## On the surface energy, density of states near the Fermi level and work function of films that contain cobalt

Calculations with PBEsol in VASP gave the surface energy, density of states near the Fermi level and work function of 8 films that contain cobalt, which are collected in the table below.

```
crystal         crystal structure   film  surface energy (J/m²)  DOS within 0.2 eV of the Fermi level (states/eV per atom)  work function (eV)
SrYCoO4(100)                 I4mm  7.4 Å                   1.17                                                      0.388               3.379
ZrCoH3(100)                  Cmcm  3.5 Å                   1.79                                                      0.426               3.672
Al2CoNi(100)                 P2_1  9.1 Å                   2.04                                                      0.601               4.620
CoAgSn2(100)               Pmn2_1  7.8 Å                   0.70                                                      0.740               4.115
ZrCo2Sn(110)              Heusler  4.4 Å                   1.66                                                      0.928               3.751
FeCoNiPt(110)                Pmm2  8.4 Å                   2.11                                                      1.040               5.214
MnCo2Sb(110)              Heusler  4.2 Å                   1.67                                                      1.113               4.402
Co2NiPd(11-20)               R-3m  3.8 Å                   2.37                                                      1.480               4.602
```

Crystals with a higher surface energy tended to have a larger work function as well. One exception was ZrCoH3(100), whose surface energy of 1.79 J/m² was higher than the 0.70 J/m² of CoAgSn2(100), while its work function, 3.672 eV, was smaller than that of CoAgSn2(100), 4.115 eV. The largest work function in the table was that of FeCoNiPt(110) (5.214 eV), and the smallest was that of SrYCoO4(100) (3.379 eV).